### Table of Young's modulus, elastic constant C44 and lattice parameter a for crystals with the half-Heusler structure

This table holds calculated values for 14 crystals with the half-Heusler structure. It gives their Young's modulus, elastic constant C44 and lattice parameter a. SevenNet-l3i5 in SevenNet was used.

| crystal | Young's modulus (GPa) | C44 (GPa) | a (Å) |
|---|---|---|---|
| AlCoNi | 81.69 | 27.7 | 5.434 |
| VCoSi | 115.99 | 44.4 | 5.448 |
| CoPtSi | 103.32 | 26.9 | 5.524 |
| AlCoCu | 50.14 | 31.5 | 5.542 |
| VNiAs | 64.16 | 17.4 | 5.643 |
| VRuSi | 127.73 | 46.2 | 5.687 |
| LiPtSi | 33.58 | 14.3 | 5.729 |
| PdPtSi | 103.61 | 31.9 | 5.731 |
| TaFeSb | 158.92 | 50.8 | 5.957 |
| AlGaAu | 28.15 | 10.3 | 6.131 |
| MnPtSb | 59.72 | 30.1 | 6.233 |
| ScPtSb | 95.38 | 36.2 | 6.394 |
| ErZnPb | 50.07 | 12.7 | 6.644 |
| SrMgGe | 38.84 | 10.1 | 7.070 |

The Young's modulus is highest for TaFeSb (158.92 GPa) and lowest for AlGaAu (28.15 GPa). The Young's modulus and the elastic constant C44 tend to rise together. A higher Young's modulus mostly goes with a higher elastic constant C44.

Compare CoPtSi and AlCoCu. CoPtSi has a higher Young's modulus, 103.32 GPa against 50.14 GPa. Yet its elastic constant C44 is lower, 26.9 GPa against 31.5 GPa. The Young's modulus of AlCoCu is 50.14 GPa, that of ErZnPb is 50.07 GPa. These are almost equal. The elastic constant C44, however, is 31.5 GPa for AlCoCu and 12.7 GPa for ErZnPb.